Listed in the table are the band gaps of 10 crystals that contain potassium, computed with vdW-DF2 using the SIESTA code. Before these calculations, the structures had been relaxed with another method, PBE. The mean atomic mass in the table is not a calculated result. It follows directly from the chemical formula.

| crystal | band gap (eV) | mean atomic mass (u) |
|---|---|---|
| KAlH4 (I-4m2) | 4.0 | 12 |
| KCaCO3F (P-6m2) | 4.1 | 23 |
| K2HCl (R-3m) | 3.8 | 29 |
| KNb2AlO6 (P4/mmm) | 0.0 | 35 |
| KScNb2O6 (P4/mmm) | 0.0 | 37 |
| KNaTaNbO6 (Pmm2) | 1.8 | 43 |
| K2TaNbO6 (P4mm) | 1.7 | 45 |
| KTiSeO (Pmm2) | 0.0 | 45 |
| KLaNb2O6 (P4/mmm) | 0.0 | 46 |
| KIr4O8 (I4/m) | 0.0 | 72 |

If we separate out the 5 crystals that contain niobium, their band gap averages 0.7 eV, against 2.4 eV for the others. A larger band gap and a lower mean atomic mass tend to go together in these crystals, even if not every crystal fits the pattern. Look at K2TaNbO6 and KNb2AlO6 to see that the rule is not strict: K2TaNbO6 has a larger band gap (1.7 eV against 0.0 eV), but a higher mean atomic mass (45 u against 35 u).